**Table of formation energy and mean nearest-neighbour distance for crystals that contain zirconium**

For 15 crystals that contain zirconium, the table gives the formation energy and mean nearest-neighbour distance. The values come from calculations with HSE06, carried out in the unnamed code. Unlike the other columns, the mean atomic mass requires no calculation beyond the formula.

| crystal | structure | formation energy (eV/atom) | mean nearest-neighbour distance (Å) | mean atomic mass (u) |
|---|---|---|---|---|
| ZrSnO4 | Pc | -2.595 | 2.0241 | 46 |
| Ca3Zr2HfN6 | C2/m | -1.618 | 2.3003 | 47 |
| Zr5C2N3 | P-6m2 | -0.963 | 2.3210 | 52 |
| Ba3Zr2TiO9 | P-3m1 | -3.355 | 2.1996 | 52 |
| ZrNb2CN2 | I4/mmm | -1.078 | 2.1904 | 53 |
| ZrHfO4 | Pc | -3.618 | 2.0783 | 56 |
| Ba2ZrSnO6 | Fm-3m | -2.860 | 2.2428 | 58 |
| Zr3TaC4 | Cmmm | -0.990 | 2.2853 | 63 |
| Zr3AlN | Cmcm | -1.091 | 2.3847 | 63 |
| ZrRuSi | P2_1/m | -1.038 | 2.5302 | 73 |
| ZrZnCu2Se4 | I-4 | -0.809 | 2.4708 | 75 |
| ZrTaN2 | Pmma | -1.440 | 2.2327 | 75 |
| Zr4Ti4ZnAg3 | I4mm | -0.058 | 2.8342 | 79 |
| Zr3Ta5N8 | Amm2 | -1.383 | 2.2081 | 81 |
| ZrTaSi | P4/nmm | -0.808 | 2.7401 | 100 |

As a rule, a higher formation energy goes with a larger mean nearest-neighbour distance, though the rule need not hold for every pair. Compare ZrNb2CN2 with Ca3Zr2HfN6. The formation energy is -1.078 eV/atom for ZrNb2CN2 and -1.618 eV/atom for Ca3Zr2HfN6. The mean nearest-neighbour distance, however, is 2.1904 Å for ZrNb2CN2 and 2.3003 Å for Ca3Zr2HfN6, so it is smaller for ZrNb2CN2. The mean nearest-neighbour distance is largest for Zr4Ti4ZnAg3 (2.8342 Å). It is smallest for ZrSnO4 (2.0241 Å).